For this exercise we took 9 crystals that contain magnesium and calculated their density and effective hole mass with PBEsol, using VASP 6.6.1. The results are in the table. The mean atomic mass depended only on the formula, so it was not part of the calculated results.

| crystal | structure | mean atomic mass (u) | density (g/cm³) | hole mass (mₑ) |
|---|---|---|---|---|
| Mg2SiSnN4 | Pc | 31 | 4.268 | 1.15 |
| Mg2Zn2CdTe5 | Imm2 | 93 | 4.929 | 0.30 |
| Mg3CdSe3S | R3m | 57 | 3.670 | 0.47 |
| Mg3HgTe2S2 | P3m1 | 74 | 4.399 | 0.23 |
| SrMgMoPbO6 | I-4 | 51 | 6.888 | 1.33 |
| RbMg4ScAs4 | P2/m | 53 | 3.754 | 0.20 |
| MgCd4Te3Se2 | I-4m2 | 101 | 5.397 | 0.19 |
| Mg3PbSe2S2 | Cmmm | 63 | 4.929 | 0.49 |
| Mg3Cd2Te2Se3 | R3m | 79 | 4.444 | 0.30 |

When we sorted the crystals by effective hole mass, the mean atomic mass mostly went the other way: where the effective hole mass was larger, the mean atomic mass was usually lower. The trend breaks for Mg2Zn2CdTe5 and RbMg4ScAs4. Although the effective hole mass of Mg2Zn2CdTe5 is larger (0.30 mₑ, compared with 0.20 mₑ for RbMg4ScAs4), the mean atomic mass of Mg2Zn2CdTe5 is higher (93 u, compared with 53 u). It was also useful to average by group. For the 4 crystals that contain tellurium, the mean effective hole mass came to 0.26 mₑ, compared with 0.73 mₑ for the remaining crystals.

These results did not show whether each of the crystals can be made in practice, and some of them exist only on paper.